For 14 crystals of three elements, we calculated band gaps with WC in SIESTA. The results are in the table. All crystal structures had been relaxed with HSE06 before these calculations. The mean atomic mass was not computed. It is taken from each formula.

| crystal | band gap (eV) | mean atomic mass (u) |
|---|---|---|
| Pb7Se2S5 (C2/m) | 0.4 | 126.33 |
| LaLuSe3 (Pnma) | 1.8 | 110.16 |
| InAgSe2 (I-42d) | 0.0 | 95.16 |
| TaNO (P2_1/c) | 1.9 | 70.32 |
| Ba2ZrO4 (I4/mmm) | 3.0 | 61.41 |
| CuBSe2 (I-42d) | 1.7 | 58.07 |
| SrWO4 (I4_1/a) | 4.4 | 55.91 |
| NaTaO3 (R3c) | 2.7 | 50.39 |
| BaTiO3 (Amm2) | 2.3 | 46.64 |
| Zn2SiO4 (I-42d) | 2.8 | 31.83 |
| NbAlO4 (C2/m) | 3.6 | 30.65 |
| CaTiO3 (I4/mcm) | 2.3 | 27.19 |
| Mg2PN3 (Cmc2_1) | 3.8 | 20.27 |
| MgCN2 (P6_3/mmc) | 3.7 | 16.08 |

Across the table, the band gap ranges from 0.0 eV for InAgSe2 to 4.4 eV for SrWO4. A higher mean atomic mass tends to go with a smaller band gap.

The trend fails for SrWO4 and CaTiO3. SrWO4 has the higher mean atomic mass of the two, 55.91 u against 27.19 u. Still, its band gap is larger, at 4.4 eV against 2.3 eV. The mean band gap is 1.0 eV for the 4 crystals that contain selenium and 3.0 eV for the rest.